For 13 crystals of the CsCl type, the elastic constant C11, lattice parameter a and density of states near the Fermi level were obtained from LDA calculations carried out in VASP, and the results are compiled below.

| crystal | C11 (GPa) | a (Å) | DOS within 0.2 eV of the Fermi level (states/eV per atom) |
|---|---|---|---|
| ZnAg | 141.26 | 3.080 | 0.235 |
| CdAg | 116.62 | 3.270 | 0.243 |
| LiAg | 64.05 | 3.052 | 0.301 |
| AlCu | 131.46 | 2.929 | 0.309 |
| MgTl | 48.35 | 3.573 | 0.363 |
| CdPd | 145.08 | 3.185 | 0.393 |
| BePd | 280.37 | 2.778 | 0.400 |
| ZnNi | 180.37 | 2.813 | 0.558 |
| YTl | 80.14 | 3.694 | 0.661 |
| ScCd | 106.35 | 3.441 | 1.100 |
| VRu | 381.39 | 2.951 | 1.503 |
| VFe | 306.09 | 2.809 | 1.519 |
| FePd | 136.47 | 2.964 | 1.538 |

The highest elastic constant C11 is found for VRu (381.39 GPa), the lowest for MgTl (48.35 GPa). Crystals with a higher elastic constant C11 tend to show a smaller lattice parameter a. An exception is provided by CdAg and LiAg: CdAg has the higher elastic constant C11 (116.62 GPa against 64.05 GPa), yet its lattice parameter a is larger (3.270 Å against 3.052 Å). A similar exception is presented by CdPd and AlCu. For CdPd, a higher elastic constant C11 was calculated (145.08 GPa, compared with 131.46 GPa for AlCu), but the lattice parameter a obtained for CdPd (3.185 Å) is larger than that of AlCu, which amounts to 2.929 Å.